The following table collects the work function and surface energy for 9 films with (100) faces. Every entry comes from a calculation with r2SCAN in GPAW.

```
crystal	crystal structure	film	work function (eV)	surface energy (J/m²)
NbAs2(100)	C2/m	16.3 Å	4.9	1.569
FeB2(100)	Pnma	7.2 Å	5.2	2.803
OsSb2(100)	Pnnm	6.0 Å	4.7	1.976
ZrSiS(100)	P4/nmm	12.4 Å	4.6	1.703
NiSi(100)	Pmmn	5.9 Å	5.0	1.604
GeSn(100)	C2/m	10.8 Å	4.4	0.457
Nb2C(100)	Pnma	5.4 Å	3.3	3.226
FeAs2(100)	Pnnm	5.2 Å	5.2	1.409
PdPtAs4(100)	P-1	16.7 Å	5.0	1.369
```

The surface energy and the work function do not seem to follow each other here in any clear way.